Table of band gaps, crystals that contain scandium

The table lists band gaps for 7 crystals that contain scandium, calculated with PBEsol in Quantum ESPRESSO. The mean atomic mass column comes from the chemical formula, not from the calculations.

<table>
<tr><th>crystal</th><th>structure</th><th>band gap (eV)</th><th>mean atomic mass (u)</th></tr>
<tr><td>YScGa2N4</td><td>P3m1</td><td>1.9</td><td>41.17</td></tr>
<tr><td>LaScIn2O6</td><td>P-3m1</td><td>1.9</td><td>50.95</td></tr>
<tr><td>Sc2Al2In3N7</td><td>R3m</td><td>1.7</td><td>41.88</td></tr>
<tr><td>ScCoTe</td><td>half-Heusler</td><td>0.9</td><td>77.16</td></tr>
<tr><td>Sc2Ti2S7</td><td>C2/m</td><td>0.6</td><td>37.28</td></tr>
<tr><td>YSc6GaN8</td><td>P-1</td><td>0.2</td><td>33.78</td></tr>
<tr><td>MgScGaC2</td><td>P-4m2</td><td>0.1</td><td>32.60</td></tr>
</table>

The table shows a tendency for mean atomic mass to follow band gap. Crystals with a larger band gap mostly have a higher mean atomic mass. YScGa2N4 and ScCoTe go against this tendency. YScGa2N4 has the larger band gap (1.9 eV against 0.9 eV), yet its mean atomic mass is lower: 41.17 u against 77.16 u.